### Table of defect formation energy and outward shift of the neighbours for point defects in crystals that contain aluminium

Using UPET, I obtained the defect formation energy and outward shift of the neighbours of 9 point defects in crystals that contain aluminium at the PET-OMat-S level. These calculated values are listed in the table.

```
crystal	crystal structure	defect	defect formation energy (eV)	mean outward shift of neighbours (Å)
Al4Ga3InN8	Pm	Al vacancy (site 1 of 4), cell of 31 atoms	8.460	0.2
ZnAlInO4	Imma	Zn-on-Al antisite, cell of 28 atoms	5.240	0.1
AlAg	WC type	Al-on-Ag antisite, cell of 36 atoms	0.419	0.0
AlGa4Sb5	R3m	Ga vacancy (site 3 of 4), cell of 29 atoms	1.976	-0.3
Al2Ga2SbN3	Pm	Sb-on-Ga antisite (next to 1 N), cell of 32 atoms	0.768	-0.1
Al8AsP7	Pmm2	P-on-Al antisite (site 1 of 6), cell of 32 atoms	2.690	0.0
ZrAl2	P6_3/mmc	Al vacancy (site 1 of 2), cell of 35 atoms	1.677	-0.1
AlGa2P3	P3m1	P-on-Ga antisite (site 2 of 2), cell of 24 atoms	2.424	0.0
InAlN2	P3m1	N-on-Al antisite, cell of 36 atoms	7.178	0.2
```

- The calculated defect formation energy is lowest for the Al-on-Ag antisite in AlAg, with 0.419 eV, and highest for the Al vacancy in Al4Ga3InN8, with 8.460 eV.
- The defect formation energy and the outward shift of the neighbours broadly go together in this table. A higher defect formation energy usually comes with a larger outward shift of the neighbours.
- An exception is the Ga vacancy in AlGa4Sb5: its defect formation energy of 1.976 eV is higher than that of the Al-on-Ag antisite in AlAg (0.419 eV), but its outward shift of the neighbours is smaller, −0.3 Å compared with 0.0 Å.
- Averaged over the 3 crystals that contain indium, the defect formation energy is 6.959 eV. For the other crystals the mean is 1.659 eV.